### Band gaps of crystals of space group P3m1 that contain iodine

Below are calculated values of the band gaps for 17 crystals of space group P3m1 that contain iodine. The method throughout was PBE+D3(BJ), run in Quantum ESPRESSO. Unlike the other columns, the mean atomic mass is not a computed quantity but follows from the formula.

| crystal | mean atomic mass (u) | band gap (eV) |
|---|---|---|
| CdHgAsI | 128.7 | 0.000 |
| CuSbI2Cl2 | 85.0 | 0.000 |
| InAuAsI | 128.4 | 0.000 |
| Cu2SbI | 93.9 | 0.000 |
| Zn2PI | 72.2 | 0.834 |
| Ag3AuI4 | 128.5 | 0.995 |
| Bi2Te2ICl | 139.3 | 1.001 |
| Ag4I3Cl | 106.0 | 1.097 |
| BiTeI | 154.5 | 1.129 |
| HgPb2I6 | 152.9 | 1.237 |
| ZnPb2I6 | 137.9 | 1.411 |
| CuI | 95.2 | 1.595 |
| Sn2I3Br | 116.3 | 1.687 |
| CdPb2I6 | 143.1 | 1.923 |
| PbI2 | 153.7 | 2.194 |
| CdI2 | 122.1 | 2.207 |
| MgIBr | 77.0 | 3.243 |

Sorting by mean atomic mass does not bring the band gap into any recognisable order here. Replacing one element by its heavier neighbour in the same group does not shift the band gap consistently one way, as ZnPb2I6 1.411 eV, CdPb2I6 1.923 eV, HgPb2I6 1.237 eV shows. Cu2SbI and CuI have almost the same mean atomic mass (93.9 u and 95.2 u), yet their values of band gap differ clearly: 0.000 eV against 1.595 eV.